### Computed work function and mean nearest-neighbour distance of films that contain silver

Here we gather the calculated work function and mean nearest-neighbour distance of 8 films that contain silver. Every value was obtained with LDA using Quantum ESPRESSO.

```
crystal	crystal structure	film	work function (eV)	mean nearest-neighbour distance (Å)
YAg2(100)	I4/mmm	3.6 Å	3.7	2.808
Ag3Au(001)	C2/m	14.7 Å	5.0	2.789
AgAu2Sn(11-20)	P-6m2	4.2 Å	4.6	2.684
Ag2PdSn(100)	Pmmn	9.3 Å	4.9	2.736
AgSe(010)	C2/c	8.2 Å	5.2	2.598
SrAlAg2Sb(100)	I4mm	6.7 Å	3.8	2.702
ZnAg3(010)	C2/m	5.7 Å	4.7	2.605
Ag3Hg(111)	Cu3Au type	7.1 Å	4.8	2.852
```

The work function ranges from 3.7 eV for YAg2(100) up to 5.2 eV for AgSe(010), so these two crystals mark the smallest and the largest work function in the table. In this table, the work function and the mean nearest-neighbour distance show no clear relation to each other.